I ran optB86b-vdW calculations in VASP 6.6.1 for 9 crystals of three elements, and the table gives the resulting density, minimum direct gap and mean nearest-neighbour distance.

\begin{tabular}{lrrrr}
\hline
crystal & structure & density (g/cm³) & minimum direct gap (eV) & mean nearest-neighbour distance (Å) \\
\hline
BaSrTe2 & R-3m & 5.027 & 2.12 & 3.38 \\
K2PdSe2 & Immm & 4.255 & 1.26 & 2.84 \\
Ge2TeS & R3m & 5.325 & 0.56 & 2.73 \\
SrSnO3 & cubic perovskite & 6.203 & 2.07 & 2.21 \\
GaInN2 & R-3m & 7.900 & 0.54 & 2.20 \\
BaTiO3 & cubic perovskite & 6.013 & 1.84 & 2.17 \\
Sc2AlN3 & I4/mmm & 4.186 & 0.38 & 2.10 \\
Ge2As2O & Cmc2\_1 & 4.911 & 0.75 & 2.09 \\
Ge2N2O & Cmc2\_1 & 4.549 & 2.90 & 1.80 \\
\hline
\end{tabular}

The density does not follow the mean nearest-neighbour distance in any recognisable pattern here. GaInN2 and BaTiO3 have nearly the same mean nearest-neighbour distance (2.20 Å and 2.17 Å), but clearly different densities (7.900 g/cm³ and 6.013 g/cm³).